We calculate the distance to the site's neighbours, density of states near the Fermi level and change in volume per atom of 8 point defects in crystals that contain ruthenium with PBEsol, using Quantum ESPRESSO 7.5, and collect the values in the table below.

```
crystal      crystal structure                      defect  mean distance to neighbours (Å)  DOS within 0.4 eV of the Fermi level (states/eV per atom)  change in volume (%)
RuO2                    rutile                    12.5% Bi                             2.17                                                        0.6                  5.34
Ir3RuO8                   Cmmm                     12.5% F                             2.08                                                        0.5                  2.18
Ba3ZnRu2O9               P-3m1  Rh-doped, cell of 30 atoms                             1.99                                                        0.6                  0.25
LaRu4P12                  Im-3  Ir-doped, cell of 34 atoms                             2.37                                                        0.2                  0.20
Ru                         fcc  Rh-doped, cell of 27 atoms                             2.67                                                        1.0                  0.02
ScRu2                 P6_3/mmc                    8.33% Ti                             3.00                                                        1.0                 -0.57
TaCo2Ru                 P4/mmm  Ni-doped, cell of 32 atoms                             2.58                                                        1.0                 -0.84
La2InRu6Si3               Pmm2   Y-doped, cell of 24 atoms                             3.42                                                        0.8                 -1.32
```

Where the change in volume per atom is larger, the distance to the site's neighbours is mostly smaller. RuO2 with 12.5% Bi departs from this tendency: its change in volume per atom is larger than that of Rh-doped Ba3ZnRu2O9 (5.34 % against 0.25 %), yet its distance to the site's neighbours is larger (2.17 Å against 1.99 Å).

For the 3 crystals that contain oxygen, the mean change in volume per atom comes to 2.59 %. The remaining crystals average -0.50 %. Y-doped La2InRu6Si3 marks the lower end of the change in volume per atom values with -1.32 %, and RuO2 with 12.5% Bi the upper end with 5.34 %.